The following table contains calculated volume per atom, density, elastic constant C13 and Poisson's ratio for 14 crystals of four elements. All calculations used SevenNet-l3i5 and were run in SevenNet 0.13.0.

```
crystal	structure	volume per atom (Å³)	density (g/cm³)	C13 (GPa)	Poisson's ratio
In3AgAs2Se2	P-4m2	29.340	5.378	39.6	0.340
ZnHgSeS	R3m	25.307	6.184	34.7	0.353
Zn2CdHgS4	P3m1	23.364	5.082	41.2	0.356
Ba2MnHgO4	P4/mmm	18.573	6.640	9.7	0.215
Ba3Zr2HfO9	P-3m1	15.223	6.668	96.9	0.249
La2AlBiO6	R-3	14.106	7.178	51.3	0.334
Sr3ZrNb2O9	P-3m1	14.028	5.397	134.0	0.327
CaNb2PbO6	P4/mmm	13.616	6.452	79.7	0.336
MnGaInO4	R3m	12.635	5.698	107.9	0.366
Mn2ZnCdO4	P4/mmm	11.818	6.177	127.7	0.365
Al4GaBi3O12	R3	10.914	7.581	62.5	0.273
HfTiTaN3	P3m1	10.751	11.567	228.3	0.358
SrZrAl2O6	P4/mmm	10.320	5.290	114.0	0.251
TiCr4CN4	P3m1	8.598	6.255	173.5	0.315
```

The values of Poisson's ratio span the interval between 0.215, for Ba2MnHgO4, and 0.366, for MnGaInO4. The data do not reveal any clear connection between the Poisson's ratio and the density. The 3 crystals that contain zirconium have a mean Poisson's ratio of 0.276, compared with 0.328 for the remainder. ZnHgSeS and HfTiTaN3 have almost the same Poisson's ratio (0.353 and 0.358) but clearly different values of density (6.184 g/cm³ and 11.567 g/cm³).